9 crystals of space group P3m1, each with its lattice parameter a and minimum direct gap. The numbers come from my PBE+D3(BJ) calculations in GPAW 26.7.0.

```
crystal      a (Å)  minimum direct gap (eV)
ZnBeO2       2.943                    2.181
B2SbP        3.423                    1.255
TiPBr        3.494                    1.211
BaGeCO       3.535                    1.135
Hf2Sn2SeS7   3.654                    1.100
Mo4Se7S      3.259                    0.989
Zn3TeSeS     4.035                    0.438
ZrHfTiS6     3.544                    0.354
In8Te3Se3S2  4.095                    0.160
```

Of all entries, In8Te3Se3S2 has the largest lattice parameter a (4.095 Å) and ZnBeO2 the smallest (2.943 Å). The minimum direct gap and the lattice parameter a tend to move in opposite directions here. One exception: TiPBr has a larger minimum direct gap than Mo4Se7S, 1.211 eV against 0.989 eV, but its lattice parameter a is larger, 3.494 Å against 3.259 Å. The 4 crystals that contain selenium have a mean lattice parameter a of 3.761 Å. The others average 3.388 Å.